**Change in volume per atom, distance to the site's neighbours and density of states near the Fermi level of point defects in crystals that contain nickel**

Using VASP with BEEF-vdW, I obtained change in volume per atom, distance to the site's neighbours and density of states near the Fermi level for 8 point defects in crystals that contain nickel. These are listed in the table.

```
crystal   crystal structure                      defect  change in volume (%)  mean distance to neighbours (Å)  DOS within 0.4 eV of the Fermi level (states/eV per atom)
AlNi7                 Fm-3m  Zn-doped, cell of 32 atoms                   0.2                            2.527                                                        1.3
Co5NiS8               F-43m  Au-doped, cell of 56 atoms                   1.6                            2.389                                                        0.7
Ni2Ge              P6_3/mmc  Ga-doped, cell of 36 atoms                   0.0                            2.566                                                        0.6
HfNi2Si2             I4/mmm  In-doped, cell of 25 atoms                   3.5                            2.487                                                        0.6
AlNi              CsCl type                    12.5% Hf                   4.9                            2.608                                                        0.5
InNi3Sn2             P6/mmm  Mg-doped, cell of 36 atoms                  -0.4                            2.683                                                        0.5
NiSi2              fluorite  Pb-doped, cell of 48 atoms                   5.4                            2.748                                                        0.4
NbAl5Ni2             I4/mmm  Co-doped, cell of 32 atoms                  -0.3                            2.583                                                        0.3
```

I find the largest distance to the site's neighbours for Pb-doped NiSi2 (2.748 Å) and the smallest for Au-doped Co5NiS8 (2.389 Å). In most cases a higher density of states near the Fermi level goes along with a smaller distance to the site's neighbours. Mg-doped InNi3Sn2 and Co-doped NbAl5Ni2 are an exception. Mg-doped InNi3Sn2 has the higher density of states near the Fermi level (0.5 states/eV per atom against 0.3 states/eV per atom). Yet its distance to the site's neighbours is larger, at 2.683 Å against 2.583 Å.